The minimum direct gap, mean nearest-neighbour distance and formation energy below were calculated for 7 crystals that contain selenium with r2SCAN+SOC, using the unnamed plane-wave code.

```
crystal      structure  minimum direct gap (eV)  mean nearest-neighbour distance (Å)  formation energy (eV/atom)
HfZnCu2Se4       I-42m                     1.17                               2.4422                     −0.7442
CaZrSeC           P3m1                     1.23                               2.2622                     −0.6575
MgCd5Te3Se3       P3m1                     0.60                               2.6992                     −0.7414
ScAgSe2          I-42d                     2.22                               2.5945                     −1.1459
CdPb2Te2Se       P-3m1                     0.52                               3.0698                     −0.4589
Ca3SiSe           P3m1                     1.10                               2.9615                     −0.9602
InAgSe2          I-42d                     0.36                               2.6206                     −0.5350
```

On the whole, the minimum direct gap is smaller where the formation energy is higher. Compare CaZrSeC and Ca3SiSe: the formation energy of CaZrSeC is higher (−0.6575 eV/atom against −0.9602 eV/atom), but its minimum direct gap is larger (1.23 eV against 1.10 eV). ScAgSe2 has the largest minimum direct gap in the table, 2.22 eV, and InAgSe2 the smallest minimum direct gap, 0.36 eV.